### Computed minimum direct gap and electron affinity in films that contain lithium

The table below lists the minimum direct gap and electron affinity of 15 films that contain lithium, all calculated with r2SCAN in GPAW. All calculations start from crystal structures that were first relaxed with PBEsol.

```
crystal            crystal structure                     film  minimum direct gap (eV)  electron affinity (eV)
Li3As(111)                Cu3Au type                    4.5 Å                      1.0                     4.0
Li3N(10-10)                   P6/mmm                   12.5 Å                      1.4                     1.6
LiC(010)                        Immm                   21.7 Å                      3.1                     3.4
LiScS2(11-20)                  P-6m2                    4.3 Å                      2.5                     3.4
LiAlH4(110)                    P-43m                   11.3 Å                      4.4                     3.1
Li2O(111)                          –  13 Å, Li at the surface                      3.4                     0.7
LiCl(110)                          –   7 Å, Li at the surface                      5.9                     1.2
NaLiGa2Te4(100)                  I-4                    6.8 Å                      1.6                     3.7
Na3Li2Zn5Sb5(100)                  –  11 Å, Li at the surface                      0.4                     3.9
Li2TiO3(010)                    Immm                    7.9 Å                      3.6                     2.7
LiGaS2(100)                   Pmn2_1                   17.1 Å                      2.7                     3.7
LiGaSeS(100)                  Pmn2_1                    9.7 Å                      2.6                     3.6
Li2HfF6(10-10)                 P-31m                    8.6 Å                      8.4                     0.9
BaLiGaP2(100)                  I-4m2                    7.9 Å                      0.5                     3.8
LiAgCl2(110)                       –   7 Å, Ag at the surface                      2.9                     3.7
```

Crystals with a larger minimum direct gap tend to have a smaller electron affinity. Not every pair follows this pattern. Although LiAgCl2(110) has a larger minimum direct gap than Li3N(10-10), 2.9 eV versus 1.4 eV, its electron affinity of 3.7 eV is larger than that of Li3N(10-10), which is 1.6 eV. The minimum direct gap ranges from 0.4 eV for Na3Li2Zn5Sb5(100) to 8.4 eV for Li2HfF6(10-10).